On the maximum shift of a host atom, gap between filled and empty levels and outward shift of the neighbours of sulfur vacancies

The following table gives calculated values of the maximum shift of a host atom, gap between filled and empty levels and outward shift of the neighbours for 9 sulfur vacancies. All calculations were carried out with r2SCAN+rVV10 in the unnamed code.

```
crystal     crystal structure                                                                  defect  max. shift of a host atom (Å)  gap between filled and empty levels (eV)  mean outward shift of neighbours (Å)
ZnCdSeS                  Pmm2   S vacancy, +0.75% biaxial strain in the (100) plane, cell of 31 atoms                          0.701                                      1.93                                -0.118
Hf2SnSe3S3               P3m1                               S vacancy (site 2 of 3), cell of 62 atoms                          0.576                                      0.57                                 0.076
GeSnSeS                    Pm                     S vacancy (next to 1 Ge and 2 Sn), cell of 31 atoms                          0.371                                      0.55                                -0.331
SnPS3                      Pc                               S vacancy (site 3 of 6), cell of 39 atoms                          0.252                                      2.08                                -0.188
CrSBr                    Pmmn                                             S vacancy, cell of 35 atoms                          0.163                                      0.03                                 0.082
Pb7TeSeS5                 R3m                               S vacancy (site 3 of 5), cell of 41 atoms                          0.134                                      0.48                                -0.093
PbS                 rock salt                                             S vacancy, cell of 31 atoms                          0.072                                      0.00                                -0.072
W2Se3S                   P3m1                                             S vacancy, cell of 23 atoms                          0.049                                      0.50                                -0.044
MoS2                 P6_3/mmc  S vacancy, +0.75% biaxial strain in the (0001) plane, cell of 23 atoms                          0.037                                      0.28                                -0.025
```

As a tendency, the gap between filled and empty levels increased along with the maximum shift of a host atom across the table. This did not hold for the S vacancy in CrSBr and the S vacancy in W2Se3S. The maximum shift of a host atom of the S vacancy in CrSBr was larger (0.163 Å against 0.049 Å), while its gap between filled and empty levels was smaller (0.03 eV against 0.50 eV). Of all the crystals listed, the S vacancy in SnPS3 had the largest gap between filled and empty levels and the S vacancy in PbS the smallest.